For 9 crystals that contain silicon, we calculated the band gaps. The calculations used LDA+U and were carried out in SIESTA 5.4.2. These calculations start from structures relaxed with r2SCAN. The mean atomic mass needs no simulation. Each formula determines it.

```json
[
  {"crystal": "CdCu2SiO4 (Pmn2_1)", "mean atomic mass (u)": 41, "band gap (eV)": 0.000},
  {"crystal": "Cu2HgSiO4 (Pmn2_1)", "mean atomic mass (u)": 52, "band gap (eV)": 0.000},
  {"crystal": "CdCu4HgSi2O8 (Pm)", "mean atomic mass (u)": 47, "band gap (eV)": 0.000},
  {"crystal": "ZrSi2GeO8 (P-1)", "mean atomic mass (u)": 29, "band gap (eV)": 2.351},
  {"crystal": "Si2GeSnO8 (P-1)", "mean atomic mass (u)": 31, "band gap (eV)": 2.378},
  {"crystal": "HfSi2GeO8 (P-1)", "mean atomic mass (u)": 36, "band gap (eV)": 2.561},
  {"crystal": "SnSiO4 (I-4)", "mean atomic mass (u)": 35, "band gap (eV)": 3.366},
  {"crystal": "ZrHfSi2O8 (Cm)", "mean atomic mass (u)": 38, "band gap (eV)": 4.029},
  {"crystal": "TiSiO4 (F-43m)", "mean atomic mass (u)": 23, "band gap (eV)": 4.246}
]
```

Look down the table, and a pattern appears. A larger band gap generally goes with a lower mean atomic mass. The tendency does not hold for ZrHfSi2O8 and ZrSi2GeO8. Of the two, ZrHfSi2O8 has the larger band gap, at 4.029 eV compared with 2.351 eV. But its mean atomic mass of 38 u is higher than the 29 u of ZrSi2GeO8. Split the table in two. The 3 crystals that contain copper average 0.000 eV in band gap, and the remaining ones average 3.155 eV.